Results for crystals of space group P4/nmm that contain cobalt: mean nearest-neighbour distance, density and formation energy

For 17 crystals of space group P4/nmm that contain cobalt, the mean nearest-neighbour distance, density and formation energy were calculated with PET-OMat-S, using UPET. The values are collected below.

| crystal | mean nearest-neighbour distance (Å) | density (g/cm³) | formation energy (eV/atom) |
|---|---|---|---|
| Ta4Co2WMo | 2.73 | 14.8 | −0.10 |
| CoWAs | 2.37 | 12.8 | 0.11 |
| CoRu | 2.52 | 10.7 | 0.16 |
| CoCu4Ag2Rh | 2.62 | 9.7 | 0.21 |
| CoAg2Sn | 2.73 | 9.6 | 0.09 |
| CoAg | 2.57 | 9.6 | 0.22 |
| CoPdGe | 2.40 | 9.5 | −0.32 |
| CoNiCu4Ag2 | 2.62 | 9.3 | 0.20 |
| CoNi | 2.48 | 9.0 | 0.00 |
| TiMn2Co4Sb | 2.56 | 8.2 | −0.20 |
| Mn2GaCo4Si | 2.44 | 8.1 | −0.36 |
| Mn2AlCo4Ge | 2.46 | 7.9 | −0.33 |
| LaCoNiGe2 | 2.55 | 7.7 | −0.64 |
| SrCoAgAs2 | 2.62 | 6.9 | −0.55 |
| Ti2CoCu | 2.55 | 6.5 | −0.16 |
| AlCo | 2.42 | 5.7 | −0.26 |
| CoNiSi4 | 2.31 | 4.9 | −0.42 |

The formation energy ranges from −0.64 eV/atom for LaCoNiGe2 up to 0.22 eV/atom for CoAg. In most cases a crystal whose density is higher than another's also has a formation energy that is higher. One case against the tendency: Ta4Co2WMo has a density of 14.8 g/cm³ and CoNiCu4Ag2 one of 9.3 g/cm³, but the formation energy of Ta4Co2WMo (−0.10 eV/atom) is lower than that of CoNiCu4Ag2 (0.20 eV/atom). The tendency also breaks for Mn2GaCo4Si and Ti2CoCu. The density is higher for Mn2GaCo4Si (8.1 g/cm³) than for Ti2CoCu (6.5 g/cm³), yet the formation energy is lower for Mn2GaCo4Si (−0.36 eV/atom) than for Ti2CoCu (−0.16 eV/atom). CoAg2Sn and CoPdGe have nearly the same density, 9.6 g/cm³ and 9.5 g/cm³, yet their formation energies clearly differ: 0.09 eV/atom and −0.32 eV/atom. Split by whether they contain germanium, the crystals give mean formation energies of −0.43 eV/atom (the 3 that do) and −0.08 eV/atom (the rest).